**Calculated Poisson's ratio and bulk modulus of crystals of two elements**

For 7 crystals of two elements, the Poisson's ratio and bulk modulus come from calculations with AM05 in SIESTA. The table collects them.

```
crystal   structure  Poisson's ratio  bulk modulus (GPa)
InN       rock salt           0.2464               167.2
SrCd      CsCl type           0.2487                29.8
PbO       rock salt           0.3090                92.5
NaIn3    Cu3Au type           0.3201                31.3
CdSe       wurtzite           0.3614                49.2
TiO           Pm-3m           0.3806               224.2
ScSb       P6_3/mmc           0.3990                51.6
```

The Poisson's ratio is highest for ScSb (0.3990) and lowest for InN (0.2464). Across these crystals, the Poisson's ratio says little about the bulk modulus.